The table lists the effective hole mass and minimum direct gap of 8 crystals that contain phosphorus. All values were calculated with r2SCAN in VASP. Relaxation of the structures was done beforehand, with PBEsol.

```
crystal,hole mass (mₑ),minimum direct gap (eV)
Al4AsP3 (R3m),0.36,2.604
AlGa3P4 (R3m),0.26,2.188
Al5InP6 (Cm),0.35,2.105
Al5As3P2 (Imm2),0.31,1.788
Al5InAs4P2 (Pmm2),0.29,1.726
Ga5As4P (R3m),0.14,1.150
Ga3BP4 (R3m),0.24,0.998
InBSbP (P3m1),0.19,0.727
```

At the top of the range in effective hole mass stands Al4AsP3, with 0.36 mₑ. At the bottom stands Ga5As4P, with 0.14 mₑ. The minimum direct gap and the effective hole mass tend to rise together. A larger minimum direct gap is mostly found with a larger effective hole mass.

Against this tendency, the effective hole mass of AlGa3P4 (0.26 mₑ) is smaller than that of Al5As3P2 (0.31 mₑ), although AlGa3P4 has a larger minimum direct gap (2.188 eV against 1.788 eV). A mean effective hole mass of 0.31 mₑ is obtained for the 5 crystals that contain aluminium. The remaining crystals give 0.19 mₑ.